All density of states near the Fermi level, distance to the site's neighbours and change in volume per atom values in the following table come from PBEsol calculations in VASP 6.6.1. The table covers 7 nitrogen-doped crystals that contain carbon.

| crystal | crystal structure | defect | DOS within 0.4 eV of the Fermi level (states/eV per atom) | mean distance to neighbours (Å) | change in volume (%) |
|---|---|---|---|---|---|
| SiC | Pm | N-doped, cell of 24 atoms | 0.04 | 2.263 | 3.65 |
| Nb2PC | P6_3/mmc | N-doped, cell of 32 atoms | 0.36 | 2.199 | -0.21 |
| ZrTa5C6 | P-3m1 | N-doped, cell of 48 atoms | 0.30 | 2.275 | -0.23 |
| Ga2CO | P3m1 | N-doped, cell of 36 atoms | 0.07 | 1.968 | -0.25 |
| Mo2C | Pbcn | N-doped, cell of 24 atoms | 0.59 | 2.091 | -0.28 |
| Ti4AlGaC2 | P-6m2 | N-doped, cell of 32 atoms | 0.38 | 2.074 | -0.66 |
| WSiC2 | P3m1 | N-doped, cell of 36 atoms | 0.33 | 1.926 | -0.70 |

The change in volume per atom ranges from -0.70 % for N-doped WSiC2 up to 3.65 % for N-doped SiC. I see a tendency for distance to the site's neighbours and change in volume per atom to go up together, with some exceptions. Compare N-doped ZrTa5C6 with N-doped SiC: with distance to the site's neighbours values of 2.275 Å and 2.263 Å, the distance to the site's neighbours of N-doped ZrTa5C6 is larger. Its change in volume per atom, however, is smaller, at -0.23 % against 3.65 %.